### A table of density and minimum optical phonon frequency for crystals that contain indium

Each row is one of 6 crystals that contain indium, and the columns give its density and minimum optical phonon frequency as calculated with PBEsol+D3(BJ) using VASP 6.6.1.

| crystal | density (g/cm³) | min. optical phonon at Γ (cm⁻¹) |
|---|---|---|
| InBP2 (P-4m2) | 4.56 | 109 |
| In2SeS (R3m) | 5.43 | 43 |
| GaInSbAs (Pmm2) | 5.76 | 41 |
| InSb (wurtzite) | 5.87 | 23 |
| In3AgP2Te2 (P-4m2) | 5.69 | 22 |
| In3AuP2Te2 (P-4m2) | 6.37 | 12 |

The minimum optical phonon frequency ranges from 12 cm⁻¹ for In3AuP2Te2 up to 109 cm⁻¹ for InBP2. As a rule, the higher the minimum optical phonon frequency, the lower the density, though not without exceptions. One pair that goes against it is GaInSbAs (minimum optical phonon frequency 41 cm⁻¹, density 5.76 g/cm³) and In3AgP2Te2 (minimum optical phonon frequency 22 cm⁻¹, density 5.69 g/cm³). GaInSbAs has the higher minimum optical phonon frequency, yet its density is higher.